**Table of volume per atom and density, crystals that contain rhodium**

For 16 crystals that contain rhodium, the volume per atom and density were calculated with PET-OMAD-S in UPET. The values are given below. Values of mean atomic mass follow directly from the chemical formula.

```
crystal       structure  volume per atom (Å³)  density (g/cm³)  mean atomic mass (u)
CuRh               P3m1                12.630            10.94                  83.2
RhRu3        Cu3Au type                13.375            12.60                 101.5
CaRh2Si2         I4/mmm                16.305             6.15                  60.4
Rh2P       antifluorite                13.709             9.56                  78.9
Rh3Se8              R-3                19.005             7.47                  85.5
HfRhGe            P-62m                15.991            12.25                 118.0
RhSb3              Im-3                24.752             7.85                 117.0
ZnCuRh4O8         F-43m                10.885             7.28                  47.8
PtRhPb4            Cmme                22.413            13.91                 187.8
GaRh              P2_13                13.799            10.39                  86.3
LiRhPb4            I422                22.472            11.56                 156.4
Al3NiRhRu          P4mm                12.690             7.49                  57.3
Mg2AgRh         Heusler                15.852             6.79                  64.8
Al4Co3Rh          Im-3m                11.778             6.83                  48.5
YRh3C             Pm-3m                13.975             9.73                  81.9
RhTe          rock salt                20.001             9.57                 115.3
```

- RhSb3 has the largest volume per atom (24.752 Å³) and ZnCuRh4O8 the smallest volume per atom (10.885 Å³).
- A higher mean atomic mass tends to go with a larger volume per atom, though not in every case.
- Against the tendency, the volume per atom of RhRu3 is smaller than that of CaRh2Si2 (13.375 Å³ against 16.305 Å³), although RhRu3 has the higher mean atomic mass (101.5 u against 60.4 u).
- A further exception is found for CuRh and Mg2AgRh: CuRh has the higher mean atomic mass (83.2 u against 64.8 u), yet its volume per atom is smaller than that of Mg2AgRh (12.630 Å³ against 15.852 Å³).
- HfRhGe (mean atomic mass 118.0 u, volume per atom 15.991 Å³) and RhSb3 (mean atomic mass 117.0 u, volume per atom 24.752 Å³) match in the one property but not in the other.